We calculated elastic constant C44 and maximum zone-centre phonon frequency without LO shift for 18 crystals of three elements. The runs used LDA in SIESTA 5.4.2. Results are in the table.

```
crystal      structure  C44 (GPa)  max. phonon at Γ, no LO shift (cm⁻¹)
YAlN2             R-3m        113                                   634
HfPtGe    half-Heusler         88                                   196
NbNiSi    half-Heusler         86                                   318
TaFeSb    half-Heusler         84                                   286
NbFeSb    half-Heusler         77                                   274
ZrSiC2           P-6m2         76                                   806
VFeSb     half-Heusler         61                                   295
Zn3CdO4          P-43m         49                                   540
CaSiGe             R3m         48                                   334
Ga2SbAs          P-4m2         46                                   244
Nb3ReS8            R3m         22                                   407
TaWS4            P-6m2         19                                   424
CdHgS2            P3m1         13                                   310
MgHgS2          P6_3mc         13                                   384
Zn2SbBr            R3m         10                                   236
CsNa2Bi        Heusler          9                                   132
CaPb2Bi2         P-3m1          3                                   123
LiGaAu    half-Heusler          0                                   353
```

The elastic constant C44 of YAlN2 is the highest in the set (113 GPa). The elastic constant C44 of LiGaAu is the lowest (0 GPa). Knowing the maximum zone-centre phonon frequency without LO shift of a crystal in this table does not help predict its elastic constant C44. The 4 crystals that contain sulfur have a mean elastic constant C44 of 17 GPa. The others average 54 GPa. Moving down the group in VFeSb 61 GPa, NbFeSb 77 GPa, TaFeSb 84 GPa, the elastic constant C44 increases every time.